The change in volume per atom, density of states near the Fermi level and distance to the site's neighbours of 8 point defects in crystals that contain titanium were computed with VASP, using PBEsol, and are shown in the following table.

| crystal | crystal structure | defect | change in volume (%) | DOS within 0.4 eV of the Fermi level (states/eV per atom) | mean distance to neighbours (Å) |
|---|---|---|---|---|---|
| ZrTiN2 | R-3m | 12.5% W | −1.22 | 0.37 | 2.21 |
| Ti4TaC5 | R-3m | 20% N | −0.91 | 0.28 | 2.19 |
| ScTiC2 | R-3m | 25% Hf | −0.10 | 0.35 | 2.27 |
| Hf5TiC2N4 | C2/m | 10% Zr | 0.35 | 0.28 | 2.29 |
| Zr2TiNiSi4 | Pm | 6.25% Ga | 0.53 | 0.53 | 2.65 |
| Ti | P6/mmm | 2.78% Hf | 0.81 | 1.13 | 2.87 |
| Ti3Nb3Al2C4 | P-3m1 | 25% In | 1.32 | 0.31 | 3.05 |
| Hf2Ti3C2N3 | Cm | 25% Si | 5.77 | 0.34 | 2.40 |

No crystal in the table exceeds the change in volume per atom of Hf2Ti3C2N3 with 25% Si, which is 5.77 %, and none falls below that of ZrTiN2 with 12.5% W, which is −1.22 %. In most cases, the crystals with a larger change in volume per atom are also those with a larger distance to the site's neighbours. One exception is Hf2Ti3C2N3 with 25% Si. Its change in volume per atom is larger than that of Ti with 2.78% Hf (5.77 % against 0.81 %), and still its distance to the site's neighbours, at 2.40 Å, is smaller than that of Ti with 2.78% Hf, at 2.87 Å.